# Volume per atom, density of states near the Fermi level and formation energy of crystals that contain tin

The table lists the volume per atom, density of states near the Fermi level and formation energy of 13 crystals that contain tin, calculated with PBEsol in GPAW. We obtain the mean atomic mass from the formula, not from the calculations.

```
crystal      structure  volume per atom (Å³)  DOS within 0.2 eV of the Fermi level (states/eV per atom)  mean atomic mass (u)  formation energy (eV/atom)
CuAuPdSn          P3m1                18.333                                                       0.44                 121.4                      -0.011
Cu2AuSn           Ama2                15.755                                                       0.26                 110.7                      -0.035
Ta6GeSn           Pm-3                17.529                                                       1.14                 159.6                      -0.125
In2CoAu4Sn        Pmm2                19.035                                                       0.78                 149.4                       0.025
CuPd2Sn         P2_1/m                15.158                                                       0.35                  98.8                      -0.397
CaCuSnO4          I4mm                11.650                                                       0.11                  40.9                      -1.596
MgSnH3            Cmcm                12.024                                                       0.18                  29.2                       0.244
Cu3Sn             Pmmn                13.887                                                       0.27                  77.3                      -0.031
NiAu3Sn4         P-3m1                20.837                                                       0.35                 140.6                      -0.251
Y2Re4GeSnC2       Amm2                16.639                                                       0.65                 113.8                      -0.148
Ge5Sn            I-4m2                24.781                                                       0.05                  80.3                       0.030
NiCuAuSn          Pmm2                15.045                                                       0.42                 109.5                      -0.057
CoAuSn2           Pmma                19.204                                                       0.50                 123.3                      -0.166
```

The density of states near the Fermi level peaks at 1.14 states/eV per atom for Ta6GeSn and bottoms out at 0.05 states/eV per atom for Ge5Sn. A higher mean atomic mass tends to go with a higher density of states near the Fermi level. NiAu3Sn4 and Y2Re4GeSnC2 go against this tendency: NiAu3Sn4 has the higher mean atomic mass (140.6 u against 113.8 u), yet its density of states near the Fermi level is lower (0.35 states/eV per atom against 0.65 states/eV per atom).